Computed formation energy and minimum direct gap across crystals of space group R-3m

Calculations with r2SCAN in GPAW give the formation energy and minimum direct gap of 7 crystals of space group R-3m, collected in the table below. Unlike the other columns, the mean atomic mass needs no calculation, since the formula alone fixes it.

```
crystal   formation energy (eV/atom)  minimum direct gap (eV)  mean atomic mass (u)
ZrRuN2                       -0.9044                      0.9                 55.08
NaNbN2                       -0.9943                      1.6                 35.98
CaCN2                        -1.0396                      4.9                 20.03
KLuS2                        -2.1682                      3.6                 69.55
RbYS2                        -2.1992                      3.4                 59.62
MgZnO2                       -2.2416                      3.7                 30.42
Sr3Nb2O8                     -3.1700                      5.0                 44.36
```

By and large, the higher the formation energy, the smaller the minimum direct gap. The tendency has exceptions, among them CaCN2 and RbYS2. Although the formation energy of CaCN2 is higher, at -1.0396 eV/atom against -2.1992 eV/atom, its minimum direct gap is larger: 4.9 eV against 3.4 eV.